# Worked example on point defects in crystals that contain silicon: substitution energy and change in volume per atom

The table below listed the substitution energy and change in volume per atom of 13 point defects in crystals that contain silicon, all calculated with LDA in the unnamed code.

```
crystal     crystal structure                      defect  substitution energy (eV)  change in volume (%)
NiPtSi2                Pmn2_1  Fe-doped, cell of 32 atoms                    -0.259                  -0.3
WSiGe                    Cmmm  Ga-doped, cell of 36 atoms                     0.326                   0.4
YIr2Si2                I4/mmm  Sn-doped, cell of 25 atoms                     1.986                   2.6
MgSiO3                    R-3  Sn-doped, cell of 70 atoms                     6.616                   2.6
NbSiC2                 P6_3mc   N-doped, cell of 32 atoms                    -2.473                  -0.5
SiSn                       Cm   P-doped, cell of 32 atoms                     0.209                   0.0
Co3Ni2Si10               C2/m  Fe-doped, cell of 30 atoms                     0.229                  -0.1
CoNi3Si8               P4/mmm  Fe-doped, cell of 48 atoms                    -0.853                  -0.5
SiGe9                     R3m  In-doped, cell of 40 atoms                     0.796                   1.1
Si4Ge2C                    Cm  Co-doped, cell of 28 atoms                     0.603                  -2.6
Si4GeSn3                P-43m  Sb-doped, cell of 32 atoms                     0.858                   1.8
Si7Ge3                     Cm  Al-doped, cell of 30 atoms                     0.775                   0.9
Si4Ge3C                    Cm   N-doped, cell of 32 atoms                    -2.091                   0.4
```

Averaged over the 3 crystals that contain carbon, the change in volume per atom was -0.9 %. The remaining crystals averaged 0.9 %. On the whole, the substitution energy was higher where the change in volume per atom was larger. This did not hold for N-doped Si4Ge3C and Co-doped Si4Ge2C. Although the change in volume per atom was larger for N-doped Si4Ge3C (0.4 %) than for Co-doped Si4Ge2C (-2.6 %), the substitution energy of N-doped Si4Ge3C (-2.091 eV) was lower than that of Co-doped Si4Ge2C (0.603 eV). The defects carried no charge. Their energies assumed that atoms were exchanged with the pure elements.